Calculations with r2SCAN+D3(BJ)-ATM+SOC in the unnamed plane-wave code have given us the band gap, mean nearest-neighbour distance and density of 6 crystals of space group P3m1, which are set out in the table below. The mean atomic mass depends only on the formula, so it is not an outcome of the calculations.

| crystal | band gap (eV) | mean nearest-neighbour distance (Å) | mean atomic mass (u) | density (g/cm³) |
|---|---|---|---|---|
| ScB5N6 | 0.00 | 1.5462 | 15.3 | 2.39 |
| InB5N6 | 0.00 | 1.6156 | 21.1 | 3.27 |
| Ga4Te2SeS | 0.36 | 2.4812 | 80.6 | 4.98 |
| Al4Te2SeS | 1.14 | 2.5173 | 59.3 | 3.60 |
| Al2GaSb3 | 0.73 | 2.6541 | 81.5 | 4.68 |
| In4Te2SeS | 0.30 | 2.7113 | 103.2 | 5.35 |

There is a general tendency for the mean atomic mass to be higher where the mean nearest-neighbour distance is larger, even if not every crystal follows it. The comparison between Al4Te2SeS and Ga4Te2SeS runs the other way. Although the mean nearest-neighbour distance of Al4Te2SeS is larger, at 2.5173 Å against 2.4812 Å, its mean atomic mass is lower, at 59.3 u against 80.6 u. For the series Al4Te2SeS 2.5173 Å, Ga4Te2SeS 2.4812 Å, In4Te2SeS 2.7113 Å, in which one element is exchanged for heavier members of its group, the mean nearest-neighbour distance changes direction along the way. The mean nearest-neighbour distance ranges from 1.5462 Å for ScB5N6 up to 2.7113 Å for In4Te2SeS.